Using the unnamed code at the BLYP+D4 level, we computed the densities of 18 crystals of two elements. The table collects these results. The column with the mean atomic mass comes straight from the formula, not from the calculations.

```
crystal   structure  mean atomic mass (u)  density (g/cm³)
TiCo      CsCl type                  53.4              6.8
NaCl      rock salt                  29.2              2.2
PbSe      rock salt                 143.1              7.5
HfPd      CsCl type                 142.5             12.8
SnSe      rock salt                  98.8              5.5
WC        rock salt                  97.9             15.5
MgO2           Pa-3                  18.8              3.2
WC          WC type                  97.9             15.5
LaBi      rock salt                 173.9              7.9
SnO2       fluorite                  50.2              7.4
TlBr      CsCl type                 142.1              6.6
LaSe      rock salt                 108.9              6.4
NbP          I4_1md                  61.9              6.4
TiC       rock salt                  29.9              4.9
ScAl3    Cu3Au type                  31.5              3.1
NaBi         P4/mmm                 116.0              6.8
AlSn        WC type                  72.8              4.8
TiSi2          Fddd                  34.7              4.1
```

In most cases, the crystal with the higher density also has the higher mean atomic mass. A counterexample is found in SnO2 and SnSe: 7.4 g/cm³ against 5.5 g/cm³ in density, so SnO2 has the higher density, but 50.2 u against 98.8 u in mean atomic mass, so its mean atomic mass is lower. Why is SnSe less dense than SnO2 when its atoms are heavier? Density is the mean atomic mass divided by the volume per atom, and the volume per atom of SnSe, 29.7 Å³, is well above the 11.3 Å³ of SnO2. That is the full explanation. Compare also WC (rock salt) with TlBr. With 15.5 g/cm³ against 6.6 g/cm³, WC (rock salt) has the higher density, while its mean atomic mass is lower: 97.9 u for WC (rock salt) and 142.1 u for TlBr. Although TlBr has the heavier atoms, it is less dense than WC (rock salt). This is entirely due to the volume per atom, which is 35.5 Å³ for TlBr and 10.5 Å³ for WC (rock salt). Density is mean atomic mass over volume per atom, so the extra room more than offsets the extra mass. The 3 crystals that contain carbon have a mean density of 12.0 g/cm³, the others one of 6.1 g/cm³. Although PbSe and SnO2 agree closely in density (7.5 g/cm³ and 7.4 g/cm³), the mean atomic mass of PbSe is 143.1 u and that of SnO2 is 50.2 u.